**Band gap, Young's modulus, effective hole mass and elastic constant C11 of crystals with the half-Heusler structure**

Here you will find 6 crystals with the half-Heusler structure, each with its band gap, Young's modulus, effective hole mass and elastic constant C11. None of these values are measured. They come from LDA calculations run in CP2K.

| crystal | band gap (eV) | Young's modulus (GPa) | hole mass (mₑ) | C11 (GPa) |
|---|---|---|---|---|
| CsKS | 2.031 | 14.2 | 2.136 | 33.96 |
| CsKTe | 1.790 | 11.8 | 2.442 | 23.02 |
| ZrCoAs | 1.246 | 238.2 | 1.204 | 315.09 |
| TiCoBi | 1.015 | 157.0 | 0.702 | 263.03 |
| TiNiSi | 0.831 | 267.9 | 1.169 | 314.47 |
| TiNiGe | 0.720 | 244.1 | 0.895 | 287.98 |

As a rule, the elastic constant C11 is higher where the Young's modulus is higher. This is a tendency, not a strict law. Compare TiNiSi with ZrCoAs. Although TiNiSi has the higher Young's modulus (267.9 GPa, against 238.2 GPa), its elastic constant C11 of 314.47 GPa is lower than the 315.09 GPa of ZrCoAs. If you separate the 3 crystals that contain titanium from the others, their mean elastic constant C11 is 288.49 GPa, against 124.02 GPa for the remainder. The highest elastic constant C11 here is that of ZrCoAs, 315.09 GPa, and the lowest is that of CsKTe, 23.02 GPa.